**Calculated net spin moment per atom and volume per atom for crystals that contain yttrium**

What you see in the table are the net spin moment per atom and volume per atom of 10 crystals that contain yttrium, calculated with PBE using VASP 6.6.1. Unlike the other columns, the mean atomic mass is fixed by the formula alone.

```
crystal	structure	mean atomic mass (u)	net moment per atom (μB)	volume per atom (Å³)
Y2MnAlO6	R-3	35.57	0.400	10.9
Y2MnNiO6	P-6m2	38.74	0.377	12.5
YCo9Si4	I4/mcm	52.26	0.355	12.1
YMnAl9Fe2	C2/m	38.34	0.277	15.2
Y2CoO4	I4/mmm	42.96	0.215	11.9
YGa8Ni4	I4/mmm	67.80	0.000	14.7
Y3Mn3Ga	Cmcm	71.61	0.000	20.6
YV4Al8	I4/mmm	39.12	0.000	16.6
YMn4C4	P4_2/nmc	39.63	0.000	9.3
Y12Co6Pb	Im-3	85.67	0.000	24.1
```

In general, a larger net spin moment per atom comes with a lower mean atomic mass in this table, with some exceptions. YCo9Si4 and YV4Al8 go against the trend. YCo9Si4 has the larger net spin moment per atom of the two (0.355 μB versus 0.000 μB), but its mean atomic mass of 52.26 u is higher than the 39.12 u we get for YV4Al8. A quick split helps here: the 3 crystals that contain oxygen come to 0.331 μB in mean net spin moment per atom, the others to 0.090 μB.